We calculated the maximum zone-centre phonon frequency without LO shift, minimum optical phonon frequency and mean nearest-neighbour distance for 10 crystals that contain iodine using PET-OMat-S in UPET, and the results are gathered in the table. The mean atomic mass column is derived from the formula and is not a computed property.

| crystal | max. phonon at Γ, no LO shift (cm⁻¹) | min. optical phonon at Γ (cm⁻¹) | mean atomic mass (u) | mean nearest-neighbour distance (Å) |
|---|---|---|---|---|
| Li2AlInI6 (Fm-3m) | 215.73 | −160 | 91.71 | 3.113 |
| Ca2CuI2Cl4 (I4/mmm) | 256.69 | −69 | 59.92 | 2.585 |
| BaCaAsI (Pmm2) | 221.97 | 24 | 94.81 | 3.003 |
| Cs2Ag2IBr5 (Fmm2) | 209.53 | 11 | 100.80 | 2.875 |
| CsCu2I3 (Cmcm) | 143.02 | −38 | 106.78 | 2.876 |
| La2Ir2I (P6_3/mmc) | 207.39 | 19 | 157.83 | 2.985 |
| RbKSn2I6 (P4/mmm) | 111.32 | −45 | 112.34 | 3.390 |
| Bi3Sb4I3 (C2/m) | 144.22 | −50 | 149.47 | 3.071 |
| Rb2InAuI6 (P4/mmm) | 133.22 | 11 | 124.41 | 3.168 |
| RbTlSn2I6 (P4/mmm) | 111.46 | −34 | 128.87 | 3.372 |

As a rough rule in this set, the larger the mean nearest-neighbour distance, the lower the maximum zone-centre phonon frequency without LO shift, with some pairs breaking the pattern. Compare Li2AlInI6 with CsCu2I3. The mean nearest-neighbour distance is 3.113 Å for Li2AlInI6 and 2.876 Å for CsCu2I3, so Li2AlInI6 has the larger mean nearest-neighbour distance. Even so, its maximum zone-centre phonon frequency without LO shift is higher: 215.73 cm⁻¹ against 143.02 cm⁻¹.

The highest maximum zone-centre phonon frequency without LO shift in the table belongs to Ca2CuI2Cl4, at 256.69 cm⁻¹. At the other end, RbKSn2I6 has the lowest maximum zone-centre phonon frequency without LO shift, at 111.32 cm⁻¹. Cs2Ag2IBr5 and CsCu2I3 have nearly the same mean nearest-neighbour distance (2.875 Å and 2.876 Å), but their maximum zone-centre phonon frequencies without LO shift differ clearly: 209.53 cm⁻¹ against 143.02 cm⁻¹. For the 3 entries that contain rubidium, the maximum zone-centre phonon frequency without LO shift averages 118.67 cm⁻¹. For all other entries the average is 199.79 cm⁻¹. A word on the phonon frequencies listed here: any negative number marks an imaginary frequency, which tells us the structure is unstable in this form.